**Table: mean nearest-neighbour distance and density of states near the Fermi level of films that contain tantalum**

The table lists the mean nearest-neighbour distance and density of states near the Fermi level of 15 films that contain tantalum, calculated with PBEsol in GPAW 26.7.0.

| crystal | crystal structure | film | mean nearest-neighbour distance (Å) | DOS within 0.2 eV of the Fermi level (states/eV per atom) |
|---|---|---|---|---|
| Ta2WMo(010) | Immm | 6.9 Å | 2.72 | 0.918 |
| TaNbAl6(010) | C2/m | 9.6 Å | 2.69 | 0.447 |
| TaGa3(100) | I4/mmm | 9.5 Å | 2.68 | 0.430 |
| TaWGe4(100) | Cmmm | 4.7 Å | 2.63 | 0.774 |
| TaMoSi2Ge2(100) | C2/m | 16.3 Å | 2.63 | 0.483 |
| TaW2Mo2(100) | C2/m | 6.5 Å | 2.62 | 0.967 |
| TaAlRu2(110) | P4/mmm | 6.5 Å | 2.59 | 0.759 |
| TaNbAsP(100) | Imm2 | 10.1 Å | 2.49 | 0.497 |
| Ta2AsP(100) | Imm2 | 8.4 Å | 2.49 | 0.557 |
| TaNbCS(010) | Imm2 | 7.9 Å | 2.25 | 0.602 |
| HfTaC2(110) | P4/mmm | 6.8 Å | 2.21 | 0.265 |
| ScTaB2(100) | Pmn2_1 | 9.4 Å | 2.07 | 0.547 |
| Ta6Cr4C5(11-20) | – | 8 Å, Cr at the surface | 2.04 | 0.667 |
| TiTa2C3(10-10) | P-3m1 | 5.4 Å | 2.02 | 0.626 |
| TaVC(11-20) | P3m1 | 4.5 Å | 2.01 | 0.914 |

In this set, the mean nearest-neighbour distance does not follow the density of states near the Fermi level in any clear way. A close match in density of states near the Fermi level (0.918 states/eV per atom for Ta2WMo(010), 0.914 states/eV per atom for TaVC(11-20)) does not carry over to mean nearest-neighbour distance, which is 2.72 Å for Ta2WMo(010) and 2.01 Å for TaVC(11-20). Of the crystals listed, 3 contain tungsten. Their mean density of states near the Fermi level is 0.886 states/eV per atom, while the others average 0.566 states/eV per atom.